Fermi velocity, volume per atom and band gap of crystals that contain fluorine

For 9 crystals that contain fluorine I ran optB88-vdW calculations in CP2K 2026.2 to get the Fermi velocity, volume per atom and band gap. The values are in the table.

```
crystal,mean Fermi velocity (×10⁵ m/s),volume per atom (Å³),band gap (eV)
NaHgF2 (R-3m),4.1,16.729,0.0
InAgNF (P3m1),3.5,18.591,0.0
NaCuF2 (P4/mmm),1.8,12.301,0.0
AgF (rock salt),1.6,15.394,0.0
CuAgF2 (P4/mmm),1.7,13.981,0.0
AlAgNF (P3m1),3.0,16.072,0.0
ZrF (R-3m),2.4,16.565,0.0
KCuF2 (P4/mmm),1.6,15.396,0.0
AuF (rock salt),2.4,15.857,0.0
```

Where the Fermi velocity is higher, the volume per atom is usually larger too. The rule is not strict. Compare NaCuF2 and KCuF2. The Fermi velocity of NaCuF2 is higher (1.8 ×10⁵ m/s against 1.6 ×10⁵ m/s), and still its volume per atom is smaller (12.301 Å³ against 15.396 Å³).